Below you'll find 9 crystals that contain aluminium with their densities of states near the Fermi level. These are calculated values. The method was LDA, run in SIESTA. The crystal structures had been relaxed beforehand with PBEsol, a different method from the one used here. The mean atomic mass is simply taken from the composition.

| crystal | structure | DOS within 0.2 eV of the Fermi level (states/eV per atom) | mean atomic mass (u) |
|---|---|---|---|
| AlCoO3 | cubic perovskite | 0.745 | 26.78 |
| Al5Cu | Cmmm | 0.366 | 33.08 |
| Al2CoCu | Pmn2_1 | 0.467 | 44.11 |
| MnAlNi2 | Heusler | 0.688 | 49.83 |
| Zn2Al3In | Fmm2 | 0.382 | 54.42 |
| NbAl4Ru5 | P4/m | 0.569 | 70.62 |
| Al4NiAg2Ir | Pmm2 | 0.320 | 71.82 |
| Al3NiPtIr | P4mm | 0.310 | 87.82 |
| Al2Cu2Ag2Au3 | P3m1 | 0.272 | 109.75 |

The highest density of states near the Fermi level belongs to AlCoO3, with 0.745 states/eV per atom. The lowest belongs to Al2Cu2Ag2Au3, with 0.272 states/eV per atom. Crystals with a higher mean atomic mass mostly have a lower density of states near the Fermi level. It is a tendency, not a strict rule. NbAl4Ru5 and Al5Cu go against this. NbAl4Ru5 has the higher mean atomic mass, 70.62 u against 33.08 u. Yet its density of states near the Fermi level is higher, 0.569 states/eV per atom against 0.366 states/eV per atom. NbAl4Ru5 and Al4NiAg2Ir have nearly the same mean atomic mass, 70.62 u and 71.82 u. Their density of states near the Fermi level differs clearly, 0.569 states/eV per atom against 0.320 states/eV per atom.